**Calculated density of states near the Fermi level and maximum atomic spin moment of crystals of space group P4/mmm**

The table below lists the density of states near the Fermi level and maximum atomic spin moment of 9 crystals of space group P4/mmm, all calculated with r2SCAN+rVV10 in VASP.

```
crystal    DOS within 0.2 eV of the Fermi level (states/eV per atom)  max. spin moment of an atom (μB)
NbFePb2O6                                                       0.12                               4.1
Sr2NbFeO6                                                       0.14                               4.0
Ba2NbFeO6                                                       0.14                               4.0
Sr2HfRuO6                                                       0.16                               1.5
SrFeO2                                                          0.29                               3.4
NbCo2Ni                                                         0.33                               0.7
NbCo2Pt                                                         0.33                               0.8
FeNi                                                            0.58                               2.9
VTeF2                                                           0.60                               2.0
```

Of all crystals in the table, NbFePb2O6 has the largest maximum atomic spin moment (4.1 μB) and NbCo2Ni the smallest maximum atomic spin moment (0.7 μB). On the whole, the density of states near the Fermi level and the maximum atomic spin moment move in opposite directions: a higher density of states near the Fermi level tends to come with a smaller maximum atomic spin moment.

VTeF2 and NbCo2Ni go the other way. Although the density of states near the Fermi level of VTeF2 (0.60 states/eV per atom) is higher than that of NbCo2Ni (0.33 states/eV per atom), the maximum atomic spin moment of VTeF2 (2.0 μB) is larger than that of NbCo2Ni (0.7 μB). Likewise, FeNi has the higher density of states near the Fermi level when set against Sr2HfRuO6 (0.58 states/eV per atom and 0.16 states/eV per atom), yet its maximum atomic spin moment is larger, with 2.9 μB for FeNi and 1.5 μB for Sr2HfRuO6. Crystals that contain iron (5 of them) have a mean maximum atomic spin moment of 3.7 μB, compared with 1.2 μB for the others.